We collect here the maximum atomic spin moment, density of states near the Fermi level and lattice parameter a of 6 crystals of space group P-6m2. optB88-vdW calculations in SIESTA 5.4.2 provide every value.

```
crystal	max. spin moment of an atom (μB)	DOS within 0.2 eV of the Fermi level (states/eV per atom)	a (Å)
ScV2IN2	0.501	0.790	3.19
VMoS4	0.772	0.287	3.20
VMoSe4	1.045	0.159	3.37
ZrVTe2S2	0.828	0.900	3.41
MoPI	1.672	0.846	3.73
CrPI	4.002	0.719	3.76
```

Of all entries, CrPI shows the largest maximum atomic spin moment (4.002 μB), while ScV2IN2 shows the smallest (0.501 μB). A larger lattice parameter a usually goes with a larger maximum atomic spin moment, although the trend is not strict. One exception involves ZrVTe2S2 and VMoSe4. Although ZrVTe2S2 has the larger lattice parameter a, with 3.41 Å against 3.37 Å, its maximum atomic spin moment of 0.828 μB is smaller than that of VMoSe4, 1.045 μB.